# Computed elastic constant C33, density, elastic constant C13 and Young's modulus for crystals of space group R3m

Calculations with PBEsol in the unnamed plane-wave code were carried out for 16 crystals of space group R3m. The resulting elastic constant C33, density, elastic constant C13 and Young's modulus are summarized in the table.

| crystal | C33 (GPa) | density (g/cm³) | C13 (GPa) | Young's modulus (GPa) |
|---|---|---|---|---|
| Si3Ge2Sn3 | 128.6 | 4.7 | 30 | 93 |
| Si7Sn3 | 148.7 | 3.8 | 36 | 103 |
| Zn3CdSiSnO8 | 218.1 | 6.2 | 134 | 82 |
| Zn2Cd2TeS3 | 114.0 | 5.0 | 40 | 50 |
| Ga2In5As7 | 112.2 | 5.5 | 33 | 74 |
| ZrTi2NbN4 | 478.3 | 6.8 | 213 | 432 |
| InBP2 | 243.4 | 4.4 | 60 | 111 |
| Li4Ag2PbBi | 100.1 | 7.4 | 20 | 51 |
| CsClO3 | 16.0 | 3.7 | 10 | 21 |
| Ti2CoCuSb2 | 209.3 | 7.5 | 93 | 148 |
| ZnInAsTe | 96.5 | 5.7 | 30 | 64 |
| ZnSiN2 | 369.1 | 4.8 | 96 | 239 |
| AlIn4Sb5 | 82.8 | 5.4 | 25 | 56 |
| Li4MgHg2Ge | 97.1 | 6.4 | 16 | 54 |
| ZrSn2N4 | 308.2 | 6.8 | 118 | 216 |
| Zr2CoAuSn2 | 225.8 | 9.2 | 87 | 169 |

Crystals with a higher Young's modulus tend to have a higher elastic constant C33 as well. Counter to the trend, ZnInAsTe shows an elastic constant C33 of 96.5 GPa, which is lower than the 114.0 GPa found for Zn2Cd2TeS3, even though ZnInAsTe has the higher Young's modulus (64 GPa against 50 GPa).